Each of the 13 crystals of space group P2_1/m in the table was calculated with PET-MAD-S 1.6 using UPET 0.3.1, and the columns give their bulk modulus, minimum optical phonon frequency and Young's modulus.

\begin{tabular}{lrrr}
\hline
crystal & bulk modulus (GPa) & min. optical phonon at Γ (cm⁻¹) & Young's modulus (GPa) \\
\hline
In6Se7 & 39.2 & 22.0 & 49 \\
CdAg2Sn & 70.5 & 41.3 & 45 \\
CuAu2Sn & 93.0 & 41.9 & 44 \\
WMoO6 & 114.5 & -190.2 & 187 \\
Hf2SiSn & 115.2 & 81.3 & 155 \\
CuPd2Sn & 123.1 & 50.8 & 66 \\
Ti2SiGe & 130.2 & 85.9 & 198 \\
ZrTiSi2 & 133.6 & 155.4 & 228 \\
NbMoAs2 & 141.7 & 110.2 & 184 \\
PdPtSi2 & 156.6 & 58.0 & 181 \\
HfVSi2 & 159.8 & 131.3 & 255 \\
ZrTaSi2 & 165.9 & 110.5 & 256 \\
HfTaSi2 & 172.2 & 113.7 & 267 \\
\hline
\end{tabular}

Of the crystals listed, HfTaSi2 has the highest bulk modulus, 172.2 GPa, and In6Se7 the lowest, 39.2 GPa. As a rule, though not always, a crystal with a higher Young's modulus also has a higher bulk modulus. Ti2SiGe and PdPtSi2 show that the rule can fail. The Young's modulus is higher for Ti2SiGe (198 GPa) than for PdPtSi2 (181 GPa), whereas the bulk modulus is lower for Ti2SiGe (130.2 GPa) than for PdPtSi2 (156.6 GPa).

When reading the phonon table, keep in mind that a negative value is the usual way of writing an imaginary frequency. Even a single one is enough to conclude that the structure is not stable in this form.